## Table of densities of states near the Fermi level for crystals that contain silicon

Listed below are the calculated densities of states near the Fermi level of 12 crystals that contain silicon. The calculations were done with r2SCAN in VASP 6.6.1. The geometries entering these calculations come from a prior relaxation with PBEsol. The column with the mean atomic mass contains no calculated values. These follow from the formula of each crystal.

| crystal | mean atomic mass (u) | DOS within 0.2 eV of the Fermi level (states/eV per atom) |
|---|---|---|
| Si3Pb7 (R3m) | 153 | 0.41 |
| YTiSi (P4/nmm) | 55 | 0.93 |
| ZrTiSi4 (F222) | 42 | 0.32 |
| PdIr5SiGe2 (Amm2) | 138 | 0.86 |
| ZrSi2 (Cmcm) | 49 | 0.19 |
| Ti3SiO4 (Imm2) | 29 | 0.36 |
| HfPdRuSi2 (I-4m2) | 88 | 0.37 |
| TaW3Si3Ge (Pmm2) | 111 | 0.49 |
| PdPt5SiGe2 (Amm2) | 139 | 0.20 |
| Co2RuSi3 (P4/mmm) | 51 | 0.47 |
| SiSn (Cm) | 73 | 0.04 |
| Ni3RuSi2Ge2 (Pm) | 60 | 0.22 |

At the two ends of the range in density of states near the Fermi level are YTiSi, with 0.93 states/eV per atom, and SiSn, with 0.04 states/eV per atom. No clear trend links the mean atomic mass to the density of states near the Fermi level in this table.